Crystals of three elements: volume per atom and density

The table lists the volume per atom and density of 10 crystals of three elements, calculated with PBEsol in VASP. Unlike the other columns, the mean atomic mass comes from the formula alone.

| crystal | structure | volume per atom (Å³) | mean atomic mass (u) | density (g/cm³) |
|---|---|---|---|---|
| RbLi4La | P6/mmm | 34.860 | 42 | 2.00 |
| MgZn3Te4 | Cm | 29.298 | 91 | 5.18 |
| K3NaCl4 | Pm-3m | 28.716 | 35 | 2.04 |
| Sn2TeS | P4/mmm | 27.742 | 99 | 5.94 |
| Al7Sb2P5 | R3m | 22.755 | 42 | 3.06 |
| InCuAg | P-6m2 | 16.664 | 95 | 9.51 |
| NaClO4 | F-43m | 16.152 | 20 | 2.10 |
| AlCuPt | I4mm | 13.422 | 95 | 11.78 |
| Hf2SiN4 | R3m | 11.378 | 63 | 9.20 |
| LiWO2 | R-3m | 8.936 | 56 | 10.35 |

Of these crystals, RbLi4La has the largest volume per atom, at 34.860 Å³, and LiWO2 the smallest volume per atom, at 8.936 Å³. A higher density tends to go with a smaller volume per atom. Sn2TeS and NaClO4 run against the tendency. Sn2TeS has the higher density, 5.94 g/cm³ against 2.10 g/cm³, yet the larger volume per atom, 27.742 Å³ against 16.152 Å³. Compared with NaClO4, Sn2TeS has a larger volume per atom yet a higher density. The cause is its higher mean atomic mass, 99 u against 20 u.